**Electron affinity and ionisation energy of single layers that contain sulfur**

The following data cover 10 single layers that contain sulfur. For each crystal they give the electron affinity and ionisation energy, calculated with PBEsol in CP2K 2026.2. All calculations start from structures that had been relaxed with PBE+D3(BJ).

| crystal | electron affinity (eV) | ionisation energy (eV) |
|---|---|---|
| HfSnS4 | 6.44 | 6.681 |
| HfSeS | 5.82 | 6.651 |
| ZrHfS4 | 5.58 | 6.626 |
| HfS2 | 5.32 | 6.509 |
| Hf2TiS6 | 5.75 | 6.292 |
| PtSnS4 | 4.99 | 6.247 |
| PtS2 | 4.37 | 6.179 |
| MoS2 | 4.18 | 5.989 |
| WMo2S6 | 4.11 | 5.948 |
| W2MoS6 | 3.85 | 5.721 |

The data show a tendency for the electron affinity and the ionisation energy to move together. A crystal with a larger electron affinity mostly has a higher ionisation energy. The trend does not hold for Hf2TiS6 relative to ZrHfS4. The electron affinity is larger for Hf2TiS6 (5.75 eV) than for ZrHfS4 (5.58 eV). The ionisation energy of Hf2TiS6 (6.292 eV) is nonetheless lower than that of ZrHfS4 (6.626 eV). Of the crystals listed, HfSnS4 has the largest electron affinity, at 6.44 eV. The smallest electron affinity belongs to W2MoS6, at 3.85 eV.